## Calculated effective electron mass and minimum optical phonon frequency of crystals of two elements

The following table contains the effective electron mass and minimum optical phonon frequency of 10 crystals of two elements. None of the values are measured. They were obtained from calculations with PBE in CP2K.

| crystal | structure | electron mass (mₑ) | min. optical phonon at Γ (cm⁻¹) |
|---|---|---|---|
| LiCl | wurtzite | 0.5 | 73.5 |
| SnO2 | C222_1 | 0.5 | -55.2 |
| HfO2 | rutile | 0.8 | 91.7 |
| Li2O | antifluorite | 0.7 | 429.5 |
| CdP2 | Pna2_1 | 0.5 | 58.0 |
| SiO2 | P6_222 | 0.5 | -57.0 |
| CO2 | P6_222 | 1.3 | -234.1 |
| SiGe | P3m1 | 0.3 | 64.7 |
| SnO2 | I4_1/amd | 0.2 | 139.0 |
| RuP2 | Pnnm | 0.7 | 189.3 |

Sorting the crystals by minimum optical phonon frequency reveals no consistent pattern in their effective electron mass. Of all the entries, CO2 shows the lowest minimum optical phonon frequency and Li2O the highest, with values of -234.1 cm⁻¹ and 429.5 cm⁻¹ respectively.

By convention, the table gives imaginary phonon frequencies as negative values. When a structure has an imaginary frequency, it is not stable in that form.